**Tin vacancies: outward shift of the neighbours, maximum shift of a host atom, gap between filled and empty levels and defect formation energy**

This table covers 10 tin vacancies. Its columns hold the outward shift of the neighbours, maximum shift of a host atom, gap between filled and empty levels and defect formation energy, which we obtain from r2SCAN calculations in the unnamed plane-wave code.

| crystal | crystal structure | defect | mean outward shift of neighbours (Å) | max. shift of a host atom (Å) | gap between filled and empty levels (eV) | defect formation energy (eV) |
|---|---|---|---|---|---|---|
| SiGe4Sn3 | Cm | Sn vacancy (site 3 of 3), cell of 31 atoms | -0.259 | 0.604 | 0.000 | 1.735 |
| RbSn2AsBr2 | P-6m2 | Sn vacancy, cell of 23 atoms | -0.099 | 1.004 | 0.731 | -0.130 |
| Ge2SnN4 | P2_1/m | Sn vacancy, cell of 27 atoms | 0.016 | 0.416 | 0.512 | 7.732 |
| GeSn3O8 | Cmmm | Sn vacancy (site 1 of 2), cell of 47 atoms | 0.070 | 0.179 | 0.000 | 13.084 |
| SiGe2Sn3N8 | Pm | Sn vacancy (site 1 of 3), cell of 27 atoms | 0.099 | 0.402 | 0.628 | 7.837 |
| Ba2TiSnO6 | Amm2 | Sn vacancy, cell of 39 atoms | 0.141 | 0.250 | 0.000 | 11.528 |
| MgZnSn2O6 | R3 | Sn vacancy (site 1 of 2), cell of 39 atoms | 0.219 | 0.295 | 0.000 | 10.660 |
| SrSnS3 | Pnma | Sn vacancy, cell of 39 atoms | 0.222 | 1.089 | 0.713 | 3.781 |
| Cd2SnO4 | Pbam | Sn vacancy, cell of 27 atoms | 0.226 | 0.245 | 0.000 | 11.402 |
| TiSnS4 | Imma | Sn vacancy, cell of 35 atoms | 0.316 | 0.850 | 0.295 | 4.188 |

On average, the gap between filled and empty levels is 0.000 eV for the 4 crystals that contain oxygen and 0.480 eV for the others. Crystals with a larger maximum shift of a host atom mostly have a larger gap between filled and empty levels as well. The tendency fails for the Sn vacancy in SiGe4Sn3 against the Sn vacancy in SiGe2Sn3N8: the maximum shift of a host atom of the Sn vacancy in SiGe4Sn3 is larger (0.604 Å versus 0.402 Å), and still its gap between filled and empty levels is smaller (0.000 eV versus 0.628 eV). The defect energies assume neutral defects and atoms exchanged with the pure elements.